# Calculated maximum zone-centre phonon frequency without LO shift, minimum optical phonon frequency and density of crystals of three elements

The table lists the maximum zone-centre phonon frequency without LO shift, minimum optical phonon frequency and density of 10 crystals of three elements, calculated with PBEsol in Quantum ESPRESSO 7.5.

```
crystal,"max. phonon at Γ, no LO shift (cm⁻¹)",min. optical phonon at Γ (cm⁻¹),density (g/cm³)
In2BrCl (R-3m),121,40,4.4
CsLaTe2 (R-3m),141,51,5.3
Na3SbTe4 (I-43m),185,13,4.7
CsZnSb (P-6m2),203,55,5.1
NaTaSe3 (R3c),277,29,6.2
In2AsP (I-42d),316,54,5.2
Co3PbN (Pm-3m),470,128,11.4
Mn2SeO (P-4m2),510,90,5.4
AgBiO2 (R-3m),553,53,8.0
GaBiO3 (Cm),631,70,8.4
```

Co3PbN has the highest density, 11.4 g/cm³, and In2BrCl the lowest, 4.4 g/cm³. The maximum zone-centre phonon frequency without LO shift mostly rises with the density: a higher density tends to mean a higher maximum zone-centre phonon frequency without LO shift. Compare CsLaTe2 with CsZnSb: density 5.3 g/cm³ against 5.1 g/cm³, maximum zone-centre phonon frequency without LO shift 141 cm⁻¹ against 203 cm⁻¹. The density of CsLaTe2 is higher, and still its maximum zone-centre phonon frequency without LO shift is lower.